Calculated values of mean nearest-neighbour distance and surface energy for films that contain silicon

The following table contains the calculated mean nearest-neighbour distance and surface energy for 13 films that contain silicon. All values were obtained with MACE-MPA-0 in MACE.

| crystal | crystal structure | film | mean nearest-neighbour distance (Å) | surface energy (J/m²) |
|---|---|---|---|---|
| SiC2(11-20) | P3m1 | 8.8 Å | 1.676 | 1.184 |
| Pt2SiGe(100) | Pmn2_1 | 7.3 Å | 2.436 | 1.201 |
| TiMoSi4(110) | F222 | 8.2 Å | 2.487 | 2.379 |
| Si2GeC(11-20) | R3m | 3.5 Å | 1.936 | 0.844 |
| CoNiSi4(100) | Pmmn | 5.7 Å | 2.303 | 1.416 |
| CoSi2(110) | fluorite | 7.5 Å | 2.303 | 1.599 |
| CoCuSi2(010) | Pmn2_1 | 5.2 Å | 2.297 | 1.643 |
| CaSi2(11-20) | CdI2 type | 11.6 Å | 2.597 | 0.799 |
| NiRuSi2(010) | Pmn2_1 | 10.9 Å | 2.347 | 2.385 |
| FeSi(001) | P2_13 | 8.9 Å | 2.299 | 2.088 |
| TiCoSi(001) | Pnma | 13.8 Å | 2.375 | 2.775 |
| NiPdSi2(010) | Pmn2_1 | 16.1 Å | 2.353 | 1.544 |
| SrSi2(110) | I4_1/amd | 10.9 Å | 2.600 | 0.672 |

A comparison of the surface energy with the mean nearest-neighbour distance revealed no systematic connection for these crystals. Although the surface energy of SiC2(11-20) (1.184 J/m²) was close to that of Pt2SiGe(100) (1.201 J/m²), the mean nearest-neighbour distance differed markedly, at 1.676 Å against 2.436 Å. The mean nearest-neighbour distance was largest for SrSi2(110) (2.600 Å) and smallest for SiC2(11-20) (1.676 Å).